**Crystals of space group R-3m that contain nitrogen: computed lattice parameter c and density of states near the Fermi level**

Calculated values of the lattice parameter c and density of states near the Fermi level are reported for 8 crystals of space group R-3m that contain nitrogen. All calculations were performed with GPAW at the PBE level.

<table>
<tr><th>crystal</th><th>c (Å)</th><th>DOS within 0.2 eV of the Fermi level (states/eV per atom)</th></tr>
<tr><td>Pb2NCl</td><td>22.1679</td><td>0.12</td></tr>
<tr><td>Sn2PN</td><td>18.0468</td><td>0.37</td></tr>
<tr><td>Al2TeN</td><td>18.2299</td><td>0.31</td></tr>
<tr><td>TiMoN2</td><td>15.0653</td><td>0.56</td></tr>
<tr><td>In2SeN</td><td>18.8661</td><td>0.25</td></tr>
<tr><td>NbMoN2</td><td>14.8597</td><td>0.67</td></tr>
<tr><td>ZrNbN2</td><td>15.5075</td><td>0.37</td></tr>
<tr><td>In2SN</td><td>18.3280</td><td>0.25</td></tr>
</table>

The highest density of states near the Fermi level is found for NbMoN2 (0.67 states/eV per atom), the lowest for Pb2NCl (0.12 states/eV per atom). Crystals with a larger lattice parameter c tend to show a lower density of states near the Fermi level.